Crystals that contain sulfur: calculated band gap and effective electron mass

The table below lists the band gap and effective electron mass of 8 crystals that contain sulfur, which I calculated with BLYP in Quantum ESPRESSO. The geometries came from an earlier relaxation with PBEsol. The mean atomic mass was not a result of the calculations but followed from the formula.

| crystal | structure | band gap (eV) | mean atomic mass (u) | electron mass (mₑ) |
|---|---|---|---|---|
| ZrSO | P-4m2 | 1.4 | 46.43 | 1.139 |
| In2CdS4 | spinel | 1.2 | 67.18 | 0.114 |
| MgIn2S4 | spinel | 1.8 | 54.60 | 0.400 |
| MgS | P6_3mc | 3.6 | 28.18 | 0.270 |
| KLiH2S2 | P-4m2 | 3.2 | 18.70 | 0.517 |
| LiZnPS4 | I-4 | 2.7 | 33.08 | 1.293 |
| CdS | P6_3mc | 1.1 | 72.23 | 0.122 |
| ZnS | P6_3mc | 2.2 | 48.72 | 0.180 |

Of all the crystals in the table, MgS came out with the largest band gap, 3.6 eV, while CdS came out with the smallest band gap, 1.1 eV. Crystals with a higher mean atomic mass mostly had a smaller band gap. One exception was MgIn2S4: its mean atomic mass was higher than that of ZrSO (54.60 u against 46.43 u), yet its band gap was larger (1.8 eV against 1.4 eV).